# Crystals that contain nitrogen compared by maximum zone-centre phonon frequencies without LO shift

This table summarises the maximum zone-centre phonon frequencies without LO shift of 8 crystals that contain nitrogen. The values are not measured but were calculated with PET-OMAD-S+D3(BJ) in UPET. The column of mean atomic mass is obtained from the formula of each crystal rather than from the calculations.

```json
[
  {"crystal": "H2C4SN (P2_1/c)", "mean atomic mass (u)": 12.02, "max. phonon at Γ, no LO shift (cm⁻¹)": 3103.96},
  {"crystal": "Sc3AlN4 (P4/mmm)", "mean atomic mass (u)": 27.23, "max. phonon at Γ, no LO shift (cm⁻¹)": 776.47},
  {"crystal": "Zr3Si3N8 (P-6)", "mean atomic mass (u)": 33.57, "max. phonon at Γ, no LO shift (cm⁻¹)": 958.13},
  {"crystal": "Sc2AlInN4 (P4mm)", "mean atomic mass (u)": 35.97, "max. phonon at Γ, no LO shift (cm⁻¹)": 757.20},
  {"crystal": "Ga3AlN4 (R3m)", "mean atomic mass (u)": 36.52, "max. phonon at Γ, no LO shift (cm⁻¹)": 773.78},
  {"crystal": "Y2ScGaN4 (Cm)", "mean atomic mass (u)": 43.56, "max. phonon at Γ, no LO shift (cm⁻¹)": 624.37},
  {"crystal": "GaIn2N3 (Imm2)", "mean atomic mass (u)": 56.90, "max. phonon at Γ, no LO shift (cm⁻¹)": 626.29},
  {"crystal": "InN (zinc blende)", "mean atomic mass (u)": 64.41, "max. phonon at Γ, no LO shift (cm⁻¹)": 468.78}
]
```

Of the crystals listed, H2C4SN has the highest maximum zone-centre phonon frequency without LO shift, at 3103.96 cm⁻¹, and InN the lowest maximum zone-centre phonon frequency without LO shift, at 468.78 cm⁻¹. The table shows a broad inverse tendency: where the maximum zone-centre phonon frequency without LO shift is higher, the mean atomic mass is usually lower. Zr3Si3N8 departs from this trend. Its maximum zone-centre phonon frequency without LO shift is higher than that of Sc3AlN4 (958.13 cm⁻¹ against 776.47 cm⁻¹), yet its mean atomic mass is higher (33.57 u against 27.23 u).